The table lists 15 crystals that contain strontium with their band gap and mean nearest-neighbour distance, calculated with r2SCAN in GPAW 26.7.0.

\begin{tabular}{lrrr}
\hline
crystal & structure & band gap (eV) & mean nearest-neighbour distance (Å) \\
\hline
Sr2IBr3 & P-6m2 & 3.598 & 3.009 \\
BaSrCaWO6 & I-4 & 3.505 & 2.114 \\
Sr2MgWO6 & I4/m & 3.405 & 2.073 \\
Sr2SeS & P4/mmm & 2.798 & 3.081 \\
SrMgTeSe & R3m & 2.453 & 2.967 \\
SrLi3InTe4 & P-43m & 1.483 & 2.878 \\
SrH2 & fluorite & 1.268 & 2.540 \\
Ba3Sr5 & I4/mmm & 0.000 & 4.384 \\
SrZn2Sb2 & P-3m1 & 0.000 & 2.827 \\
SrLaGa8 & C2/m & 0.000 & 2.717 \\
Sr3Ca & Cu3Au type & 0.000 & 4.220 \\
BaSrLa2Cu2B2O10 & P4 & 0.000 & 1.849 \\
SrSnP & P4/nmm & 0.000 & 2.661 \\
SrCd & CsCl type & 0.000 & 3.494 \\
SrP6 & Pm-3m & 0.000 & 2.327 \\
\hline
\end{tabular}

Of all entries, the mean nearest-neighbour distance is largest for Ba3Sr5, at 4.384 Å, and smallest for BaSrLa2Cu2B2O10, at 1.849 Å. Sorting by the mean nearest-neighbour distance gives no clear ordering of the band gap. SrLi3InTe4 (mean nearest-neighbour distance 2.878 Å, band gap 1.483 eV) and SrZn2Sb2 (mean nearest-neighbour distance 2.827 Å, band gap 0.000 eV) match in the one property but not in the other.